### Computed values of maximum zone-centre phonon frequency without LO shift and mean nearest-neighbour distance for crystals of four elements

This table presents the maximum zone-centre phonon frequency without LO shift and mean nearest-neighbour distance of 18 crystals of four elements. The values were computed with MACE-MPA-0 using MACE.

```
crystal,"max. phonon at Γ, no LO shift (cm⁻¹)",mean nearest-neighbour distance (Å)
MnFe2Ni6Pt3 (Pmm2),255.6,2.56
Au2HgGeS4 (I-42m),294.3,2.38
Al8Cu2AgPt (C222),303.3,2.60
La2AlGaSe6 (P4/mmm),306.0,2.67
Al2Ga3Sb2As3 (R3m),336.9,2.52
CoNiPdSi6 (Imm2),355.1,2.35
Ti3TaSi3Ge (Pmm2),368.6,2.58
V4GeSnC4 (Imm2),546.3,2.02
Li8SnPbO8 (Amm2),626.9,1.99
TiNbV2O8 (Cmmm),674.4,1.99
Sc2AlBiO6 (Cm),690.4,2.04
VSi2SnC2 (P3m1),759.3,2.07
Mg4TiSiO8 (F-43m),783.4,1.85
SrHf2PbO6 (I4mm),788.3,2.18
NaHf2AlO6 (P4/mmm),812.9,2.19
SrCaHf2O6 (P4/mmm),824.8,2.23
ZrTiGe2O6 (I4mm),845.0,1.97
Ag4BN2Cl (P4/mmm),1507.7,2.02
```

As a rule, those crystals whose maximum zone-centre phonon frequency without LO shift is higher have a mean nearest-neighbour distance that is smaller. Not every crystal fits. SrCaHf2O6 has a higher maximum zone-centre phonon frequency without LO shift than Li8SnPbO8 (824.8 cm⁻¹ against 626.9 cm⁻¹), but a larger mean nearest-neighbour distance (2.23 Å against 1.99 Å). The maximum zone-centre phonon frequency without LO shift is highest for Ag4BN2Cl, with 1507.7 cm⁻¹, and lowest for MnFe2Ni6Pt3, with 255.6 cm⁻¹.